The table below lists electron affinity, ionisation energy and minimum direct gap for 10 films that contain indium, calculated with revPBE in SIESTA 5.4.2. The calculations used structures previously relaxed with PBEsol.

```
crystal             crystal structure    film  electron affinity (eV)  ionisation energy (eV)  minimum direct gap (eV)
In5Bi2P3(100)                   I-4m2   8.8 Å                     3.8                    4.07                      0.3
InCuO2(11-20)                    R-3m   8.3 Å                     3.9                    4.24                      0.3
ScAlInN3(11-20)                  P3m1   7.8 Å                     3.3                    3.71                      0.4
Sc3AlIn2N6(100)                  C2/m   9.5 Å                     3.1                    3.62                      0.5
AgInTe2(11-20)                    R3m   6.6 Å                     4.3                    4.47                      0.6
InSb(110)                 zinc blende  13.8 Å                     3.6                    4.32                      0.7
InAs(110)                 zinc blende  12.9 Å                     3.9                    4.71                      0.8
AlGaInAs3(010)                     Cm   8.2 Å                     3.7                    4.93                      1.4
Al2GaIn3As3P3(010)                 Cm  12.3 Å                     3.8                    5.06                      1.6
InHO2(100)                     Pmn2_1   8.2 Å                     4.3                    5.97                      1.6
```

- InHO2(100) has the highest ionisation energy, 5.97 eV, and Sc3AlIn2N6(100) the lowest, 3.62 eV.
- Crystals with a higher ionisation energy mostly have a larger minimum direct gap as well.
- InCuO2(11-20) and Sc3AlIn2N6(100) do not fit this pattern. Ionisation energy is higher for InCuO2(11-20) (4.24 eV against 3.62 eV), while its minimum direct gap is smaller (0.3 eV against 0.5 eV).